In this table you will find 8 point defects in crystals that contain arsenic. I computed their density of states near the Fermi level and change in volume per atom with PBEsol, running the unnamed code.

```
crystal	crystal structure	defect	DOS within 0.4 eV of the Fermi level (states/eV per atom)	change in volume (%)
BaCu4As2	R-3m	S-doped, cell of 28 atoms	0.3	-0.8
BaRu2As2	I4/mmm	6.25% Si	0.4	-0.4
InAs	rock salt	3.7% Si	0.5	-0.1
In3AsPN	P3m1	Ge-doped, cell of 54 atoms	0.1	-0.1
BaCu6As2	P4/mmm	25% Ge	0.3	0.2
In8As5N3	I-4m2	Se-doped, cell of 32 atoms	0.1	0.4
Ga3AlAs4	Pm-3m	Cd-doped, cell of 32 atoms	0.5	1.2
AlAs	rock salt	Cd-doped, cell of 32 atoms	0.4	1.3
```

If we sort the table by change in volume per atom, S-doped BaCu4As2 comes at one end with -0.8 % and Cd-doped AlAs at the other with 1.3 %. Knowing the change in volume per atom of a crystal in this table tells us little about its density of states near the Fermi level. The 3 crystals that contain barium have a mean change in volume per atom of -0.3 %, the others one of 0.5 %.